Calculated maximum atomic spin moment and maximum gap near the Fermi level of point defects in crystals that contain sulfur

The maximum atomic spin moment and maximum gap near the Fermi level of 6 point defects in crystals that contain sulfur are collected here. Each value is the result of a calculation with B3LYP in VASP 6.6.1. Relaxation of the structures was done earlier, using PBEsol.

\begin{tabular}{lrrrr}
\hline
crystal & crystal structure & defect & max. spin moment of an atom (μB) & max. gap near the Fermi level (eV) \\
\hline
CdHgS2 & P3m1 & P-doped, cell of 36 atoms & 0.12 & 0.61 \\
CrCuS2 & R3m & S-on-Cu antisite, +3\% biaxial strain in the (0001) plane, cell of 28 atoms & 3.05 & 1.29 \\
Cd2TeS & P3m1 & Mn-doped, +3\% biaxial strain in the (0001) plane, cell of 36 atoms & 4.43 & 1.47 \\
MgCdSeS & P3m1 & Cu-doped, cell of 36 atoms & 0.40 & 1.57 \\
Zn2SeS & P3m1 & Zn vacancy (next to 3 S and 1 Se), +3\% biaxial strain in the (0001) plane, cell of 35 atoms & 0.22 & 2.25 \\
CsLaS2 & R-3m & La vacancy, +2\% biaxial strain in the (0001) plane, cell of 27 atoms & 0.27 & 3.00 \\
\hline
\end{tabular}

The La vacancy in CsLaS2 has the largest maximum gap near the Fermi level in the table, 3.00 eV. The smallest maximum gap near the Fermi level belongs to P-doped CdHgS2, at 0.61 eV. Between the maximum gap near the Fermi level and the maximum atomic spin moment, this table shows no clear connection. Crystals that contain cadmium, 3 in all, average 1.22 eV in maximum gap near the Fermi level, against 2.18 eV for the rest.